Here are the formation energy and mean nearest-neighbour distance I got for 11 crystals of three elements. All values were calculated in VASP with PBE+rVV10L.

| crystal | structure | formation energy (eV/atom) | mean nearest-neighbour distance (Å) |
|---|---|---|---|
| Zr3Ge4Sn | P-43m | 0.311 | 2.67 |
| TiTaW2 | P4/mmm | -0.001 | 2.78 |
| Fe6NiPt | P4/mmm | -0.013 | 2.50 |
| ZnGeAs2 | I-42d | -0.132 | 2.47 |
| TaMoN2 | Pmm2 | -0.848 | 2.20 |
| TiSnS4 | Imma | -0.852 | 2.48 |
| LaIr3Si2 | P6/mmm | -0.931 | 2.59 |
| TaNbN2 | P-6m2 | -1.212 | 2.21 |
| GeSn3O8 | C2/m | -1.714 | 1.98 |
| Hf2N2O | Cmc2_1 | -2.070 | 1.98 |
| ScAlO3 | R3c | -3.313 | 1.92 |

Crystals with a higher formation energy mostly had a larger mean nearest-neighbour distance as well. One exception was ZnGeAs2: its formation energy was higher than that of LaIr3Si2 (-0.132 eV/atom against -0.931 eV/atom), yet its mean nearest-neighbour distance was smaller (2.47 Å against 2.59 Å). The mean nearest-neighbour distance ranged from 1.92 Å for ScAlO3 up to 2.78 Å for TiTaW2.